This table holds calculated effective electron mass and band gap for 7 crystals that contain hafnium. The calculations used PBE and were run in Quantum ESPRESSO 7.5. The crystal structures were relaxed beforehand with PBEsol. The mean atomic mass is not a calculated result. It follows from the formula.

```
crystal        structure  electron mass (mₑ)  mean atomic mass (u)  band gap (eV)
HfPtSi      half-Heusler                 1.1                   134          1.320
Sr2HfTiO6           P4mm                 0.7                    50          2.680
Ba3HfTi2O9        P4/mmm                 0.7                    55          1.832
Hf2In2O7            C2/m                 0.5                    64          2.727
Sr2HfSnO6         P4/mcc                 0.5                    57          3.636
HfSi2SnO8           Immm                 0.4                    40          2.600
Zr3HfS8            P-4m2                 0.2                    59          0.835
```

Sr2HfSnO6 and Zr3HfS8 mark the two ends of the band gap range. The value is 3.636 eV for Sr2HfSnO6 and 0.835 eV for Zr3HfS8. No clear link between the mean atomic mass and the band gap is seen here.